# Calculated density, mean nearest-neighbour distance and maximum zone-centre phonon frequency without LO shift for crystals of two elements

For 11 crystals of two elements, density, mean nearest-neighbour distance and maximum zone-centre phonon frequency without LO shift were computed using PET-OMAD-S+D3(BJ) in UPET, and the results are collected below. Mean atomic mass follows from the chemical formula alone and is given for comparison.

| crystal | mean atomic mass (u) | density (g/cm³) | mean nearest-neighbour distance (Å) | max. phonon at Γ, no LO shift (cm⁻¹) |
|---|---|---|---|---|
| GaSb (zinc blende) | 96 | 5.78 | 2.61 | 225.1 |
| InN (wurtzite) | 64 | 7.02 | 2.14 | 571.1 |
| NbP (I4_1md) | 62 | 6.84 | 2.49 | 401.7 |
| SnO2 (rutile) | 50 | 6.94 | 2.05 | 740.4 |
| GeC (zinc blende) | 42 | 6.02 | 1.96 | 669.9 |
| GaN (zinc blende) | 42 | 6.21 | 1.94 | 544.7 |
| SrC2 (C2/c) | 37 | 3.42 | 1.74 | 1870.5 |
| SnC7 (P-43m) | 25 | 5.36 | 1.70 | 1138.8 |
| AlN (wurtzite) | 20 | 3.31 | 1.88 | 727.2 |
| SiO2 (P6_222) | 20 | 2.42 | 1.61 | 1176.1 |
| SiO2 (P3_221) | 20 | 2.69 | 1.62 | 1118.8 |

Of all entries, GaSb has the largest mean nearest-neighbour distance (2.61 Å) and SiO2 (P6_222) the smallest (1.61 Å). Broadly, where the mean atomic mass is higher, the mean nearest-neighbour distance is larger too. Compare SnC7 with AlN. The mean atomic mass of SnC7 is 25 u, that of AlN 20 u, and yet the mean nearest-neighbour distance of SnC7 (1.70 Å) is smaller than that of AlN (1.88 Å).